**Computed density of states near the Fermi level and Fermi velocity across crystals of two elements**

Calculated values of density of states near the Fermi level and Fermi velocity are given for 12 crystals of two elements. The calculations used HSE12s in the unnamed plane-wave code.

| crystal | structure | DOS within 0.2 eV of the Fermi level (states/eV per atom) | mean Fermi velocity (×10⁵ m/s) |
|---|---|---|---|
| Zn2Si | antifluorite | 0.167 | 10.204 |
| TiNi3 | Cu3Au type | 0.311 | 2.678 |
| HgS | rock salt | 0.335 | 4.713 |
| HgSe | rock salt | 0.418 | 5.949 |
| Ta3In | P4/mmm | 0.433 | 4.614 |
| InMo3 | P4/mmm | 0.454 | 4.073 |
| TiCu | P4/nmm | 0.472 | 4.462 |
| TiIr3 | Cu3Au type | 0.485 | 5.684 |
| TiAl3 | Cu3Au type | 0.494 | 5.859 |
| BaGa2 | P6/mmm | 0.501 | 3.668 |
| NbS | NiAs type | 0.531 | 6.766 |
| Ti3In | P4/mmm | 0.698 | 3.792 |

- The highest density of states near the Fermi level belongs to Ti3In and the lowest density of states near the Fermi level to Zn2Si.
- In this table the density of states near the Fermi level and the Fermi velocity show no clear relation.
- Crystals that contain indium (3 in the table) average 0.528 states/eV per atom in density of states near the Fermi level, and the rest 0.413 states/eV per atom.